**Volume per atom and lattice parameter c of crystals of space group R-3c**

The volume per atom and lattice parameter c of 13 crystals of space group R-3c are shown below. They were computed with VASP at the LAK level.

| crystal | volume per atom (Å³) | c (Å) |
|---|---|---|
| AlBO3 | 8.01 | 13.826 |
| LiNO3 | 9.32 | 14.830 |
| LiOsO3 | 10.09 | 13.210 |
| InBO3 | 10.74 | 15.636 |
| CaCO3 | 12.27 | 16.849 |
| TaAgO3 | 12.53 | 13.852 |
| Ca4PdO6 | 12.98 | 11.278 |
| In2O3 | 13.15 | 14.735 |
| AgNO3 | 13.30 | 16.738 |
| SrSnO3 | 13.50 | 13.986 |
| LaScO3 | 13.73 | 14.042 |
| SrHfO3 | 13.86 | 14.165 |
| Ba4PdO6 | 18.08 | 12.825 |

Of the crystals in the table, Ba4PdO6 has the largest volume per atom, at 18.08 Å³. AlBO3 has the smallest, at 8.01 Å³. These crystals show no clear trend in the lattice parameter c with the volume per atom. The volume per atom is almost equal for Ca4PdO6 (12.98 Å³) and In2O3 (13.15 Å³). The lattice parameter c is not: 11.278 Å against 14.735 Å.